For 10 crystals of the CdI2 type, the lattice parameter c and c-axis product of resistivity and mean free path were calculated with PBEsol using VASP, and the results are collected below.

```
crystal   c (Å)  c-axis product of resistivity and mean free path (×10⁻¹⁶ Ω m²)
V2C      4.4807                                                          21.561
Nb2C     4.9473                                                          19.680
PtTe2    5.1445                                                          17.619
NiTe2    5.1506                                                          12.582
IrTe2    5.3260                                                          18.875
AsTe2    5.4413                                                           6.355
Ta2Si    5.4940                                                          18.560
Nb2Ge    5.5657                                                          10.684
FeCo2    6.0721                                                           7.072
Cu2Pt    6.2846                                                          10.786
```

Crystals with a larger lattice parameter c mostly have a smaller c-axis product of resistivity and mean free path. It does not hold for Cu2Pt and AsTe2. Here the crystal with the larger lattice parameter c, Cu2Pt (6.2846 Å against 5.4413 Å), is also the one whose c-axis product of resistivity and mean free path is larger (10.786 ×10⁻¹⁶ Ω m² against 6.355 ×10⁻¹⁶ Ω m²).